### Results: effective electron mass and minimum direct gap of crystals that contain hafnium

For 7 crystals that contain hafnium, we calculated the effective electron mass and minimum direct gap with PBE in CP2K, and the results are collected below. Structures were not relaxed in these runs but taken from a prior relaxation with r2SCAN. Unlike the other columns, the mean atomic mass comes straight from the formula rather than from the calculations.

<table>
<tr><th>crystal</th><th>structure</th><th>mean atomic mass (u)</th><th>electron mass (mₑ)</th><th>minimum direct gap (eV)</th></tr>
<tr><td>Hf3SnO8</td><td>Pm-3m</td><td>65</td><td>0.29</td><td>0.5</td></tr>
<tr><td>BaSrZrHfO6</td><td>F-43m</td><td>59</td><td>0.47</td><td>3.4</td></tr>
<tr><td>ZrHf3O8</td><td>Pm-3m</td><td>63</td><td>0.88</td><td>3.6</td></tr>
<tr><td>BaCaHf2O6</td><td>P4/mmm</td><td>63</td><td>0.48</td><td>3.7</td></tr>
<tr><td>Zr3HfO8</td><td>P1</td><td>48</td><td>1.48</td><td>3.8</td></tr>
<tr><td>HfSiO4</td><td>Pmma</td><td>45</td><td>0.74</td><td>4.3</td></tr>
<tr><td>CaHf2O5</td><td>Cmcm</td><td>60</td><td>1.91</td><td>4.9</td></tr>
</table>

- On the whole, crystals with a larger effective electron mass also have a larger minimum direct gap, though the trend is not strict.
- One exception is ZrHf3O8 against BaCaHf2O6: ZrHf3O8 has the larger effective electron mass (0.88 mₑ against 0.48 mₑ), yet its minimum direct gap is smaller, at 3.6 eV compared with 3.7 eV.
- The effective electron mass is largest for CaHf2O5 and smallest for Hf3SnO8, at 1.91 mₑ and 0.29 mₑ respectively.